# Crystals that contain silicon: mean nearest-neighbour distances

The mean nearest-neighbour distances given here for 7 crystals that contain silicon are computed values. They come from RPBE calculations carried out with ABINIT 10.8.3. The mean atomic mass is given for reference. It is obtained from the formula, not from the calculations.

\begin{tabular}{lrr}
\hline
crystal & mean atomic mass (u) & mean nearest-neighbour distance (Å) \\
\hline
SiO2 (P6\_222) & 20 & 1.625 \\
Si3P4 (P6\_3/m) & 30 & 2.261 \\
Si3Sn (R3m) & 51 & 2.441 \\
TiPtSi (half-Heusler) & 90 & 2.567 \\
MoSiGe (I4mm) & 66 & 2.650 \\
WSiGe (I4mm) & 95 & 2.660 \\
TaSiGe (I4mm) & 94 & 2.746 \\
\hline
\end{tabular}

Of all crystals listed, TaSiGe has the largest mean nearest-neighbour distance (2.746 Å). SiO2 has the smallest mean nearest-neighbour distance (1.625 Å). In this table, mean nearest-neighbour distance and mean atomic mass mostly rise together. A few crystals may depart from this. An example against the trend is MoSiGe. Its mean nearest-neighbour distance of 2.650 Å exceeds the 2.567 Å of TiPtSi. Its mean atomic mass of 66 u is nonetheless lower than that of TiPtSi, which is 90 u.